## Point defects in crystals that contain titanium: maximum gap near the Fermi level and change in volume per atom

Calculations with PBEsol in VASP gave the maximum gap near the Fermi level and change in volume per atom listed here. The table holds 12 point defects in crystals that contain titanium.

<table>
<tr><th>crystal</th><th>crystal structure</th><th>defect</th><th>max. gap near the Fermi level (eV)</th><th>change in volume (%)</th></tr>
<tr><td>TiSiO4</td><td>Cmmm</td><td>25% Al</td><td>1.274</td><td>1.657</td></tr>
<tr><td>LuScTi2O7</td><td>C2</td><td>16.7% V</td><td>2.735</td><td>-0.485</td></tr>
<tr><td>TiNiSi</td><td>half-Heusler</td><td>25% Co</td><td>0.689</td><td>0.137</td></tr>
<tr><td>NaLaTi2O6</td><td>I-42m</td><td>12.5% Nb</td><td>2.181</td><td>1.221</td></tr>
<tr><td>ZrTiPb2O6</td><td>Amm2</td><td>16.7% N</td><td>1.815</td><td>1.789</td></tr>
<tr><td>SrTiO3</td><td>P4mm</td><td>Ni-doped, cell of 30 atoms</td><td>0.777</td><td>-2.280</td></tr>
<tr><td>BaSr2Ti3O9</td><td>P-3m1</td><td>Hf-doped, cell of 30 atoms</td><td>1.930</td><td>2.465</td></tr>
<tr><td>BaSrTi2O6</td><td>Cm</td><td>Zr-doped, cell of 30 atoms</td><td>2.170</td><td>2.878</td></tr>
<tr><td>Ba2TiSnO6</td><td>Fm-3m</td><td>Sb-doped, cell of 40 atoms</td><td>1.646</td><td>2.471</td></tr>
<tr><td>HfTi2O6</td><td>C2</td><td>Zr-doped, cell of 36 atoms</td><td>3.778</td><td>0.276</td></tr>
<tr><td>TiO2</td><td>rutile</td><td>12.5% In</td><td>1.951</td><td>3.421</td></tr>
<tr><td>Ti3PbO8</td><td>Cmmm</td><td>In-doped, cell of 48 atoms</td><td>0.976</td><td>-0.405</td></tr>
</table>

TiO2 with 12.5% In has the largest change in volume per atom, at 3.421 %. Ni-doped SrTiO3 has the smallest, at -2.280 %. Sorting by maximum gap near the Fermi level gives no clear order in change in volume per atom. The two look unrelated in this set. The mean change in volume per atom is 2.605 % for the 3 crystals that contain barium, and 0.592 % for the others.